Crystals that contain platinum and their calculated density of states near the Fermi level, volume per atom and formation energy

The following table reports the density of states near the Fermi level, volume per atom and formation energy of 14 crystals that contain platinum. All values were computed at the PBEsol level with Quantum ESPRESSO 7.5.

```
crystal        structure  DOS within 0.2 eV of the Fermi level (states/eV per atom)  volume per atom (Å³)  formation energy (eV/atom)
PtIr3               Pmmn                                                       1.05                  14.3                      0.0478
TiPtGe2           Pmn2_1                                                       0.41                  16.2                     -0.5460
CoNiPt2            I-4m2                                                       1.16                  12.9                     -0.0551
Al4NiPtRu2          R-3m                                                       0.38                  13.0                     -0.7713
PdPtGe2           Pmc2_1                                                       0.25                  16.0                     -0.5150
Fe3Ni3Pt2           P4mm                                                       0.83                  12.1                     -0.1263
AlCuPt              P3m1                                                       0.45                  13.8                     -0.3415
NiPt           CsCl type                                                       1.63                  12.7                      0.0008
Li4Pt              Im-3m                                                       0.22                  19.2                     -0.1520
Hg4Pt              Im-3m                                                       0.20                  24.1                     -0.1380
Ba2NiPtSe6         P-3m1                                                       0.43                  24.3                     -0.9060
CuPtIr      half-Heusler                                                       1.81                  15.1                      0.6197
Pt3Pb         Cu3Au type                                                       0.28                  16.8                     -0.0848
AgPt                R-3m                                                       0.40                  15.6                     -0.0473
```

The density of states near the Fermi level is highest for CuPtIr (1.81 states/eV per atom) and lowest for Hg4Pt (0.20 states/eV per atom). For most of the crystals, a larger volume per atom goes together with a lower density of states near the Fermi level. An exception is Ba2NiPtSe6: its volume per atom (24.3 Å³) is larger than that of PdPtGe2 (16.0 Å³), yet its density of states near the Fermi level (0.43 states/eV per atom) is higher than that of PdPtGe2 (0.25 states/eV per atom). The trend is also broken by CuPtIr relative to Fe3Ni3Pt2: despite a larger volume per atom (15.1 Å³ versus 12.1 Å³), CuPtIr shows a density of states near the Fermi level of 1.81 states/eV per atom, which is higher than the 0.83 states/eV per atom of Fe3Ni3Pt2. Comparable values of the volume per atom (12.9 Å³ for CoNiPt2, 13.0 Å³ for Al4NiPtRu2) are accompanied by distinctly different values of the density of states near the Fermi level (1.16 states/eV per atom and 0.38 states/eV per atom).